# Table of product of resistivity and mean free path, Drude plasma energy, formation energy and density of states near the Fermi level for crystals of two elements

The table lists 6 crystals of two elements. For each one it gives the product of resistivity and mean free path, Drude plasma energy, formation energy and density of states near the Fermi level. All values were calculated with PBEsol in GPAW.

```
crystal  structure  resistivity × mean free path (×10⁻¹⁶ Ω m²)  Drude plasma energy (eV)  formation energy (eV/atom)  DOS within 0.2 eV of the Fermi level (states/eV per atom)
LaSe     rock salt                                       11.68                      5.56                       -2.03                                                      0.594
LaHg     CsCl type                                       10.17                      4.83                       -0.54                                                      1.379
TiAl2        P-3m1                                        7.75                      5.44                       -0.15                                                      0.928
W2Mo        I4/mmm                                        7.34                      7.87                       -0.01                                                      0.513
Cu3Rh         Cmmm                                        7.22                      5.87                        0.04                                                      0.718
NiCu2       I4/mmm                                        6.74                      6.26                        0.02                                                      0.675
```

- Of all crystals in the table, Cu3Rh has the highest formation energy (0.04 eV/atom). LaSe has the lowest formation energy (-2.03 eV/atom).
- As a rule, a larger product of resistivity and mean free path comes with a lower formation energy. There may be exceptions.
- Compare Cu3Rh (product of resistivity and mean free path 7.22 ×10⁻¹⁶ Ω m², formation energy 0.04 eV/atom) with NiCu2 (product of resistivity and mean free path 6.74 ×10⁻¹⁶ Ω m², formation energy 0.02 eV/atom). Cu3Rh has the larger product of resistivity and mean free path, yet the higher formation energy.